**Computed ionisation energy and minimum direct gap in single layers**

Shown below are 11 single layers with their ionisation energy and minimum direct gap. All values were calculated with SCAN using VASP.

```
crystal  ionisation energy (eV)  minimum direct gap (eV)
AlN                         5.6                     4.12
CaO                         4.0                     2.90
MgAl2S4                     5.6                     2.87
BeAl2S4                     5.4                     2.49
PtS2                        6.7                     2.34
CdO                         4.7                     2.15
GaTe                        5.5                     2.11
PtSe2                       5.9                     1.91
PtSnSe4                     5.7                     1.61
PtTe2                       4.8                     1.29
MoTe2                       5.0                     1.25
```

Of the crystals in the table, PtS2 has the highest ionisation energy at 6.7 eV, and CaO has the lowest, at 4.0 eV. The ionisation energy does not follow the minimum direct gap in any clear way for these crystals. A similar minimum direct gap does not guarantee a similar ionisation energy. CaO (2.90 eV) and MgAl2S4 (2.87 eV) are close in minimum direct gap, yet their ionisation energy is 4.0 eV and 5.6 eV. On average, the ionisation energy is 5.9 eV for the 3 crystals that contain sulfur and 5.2 eV for the rest.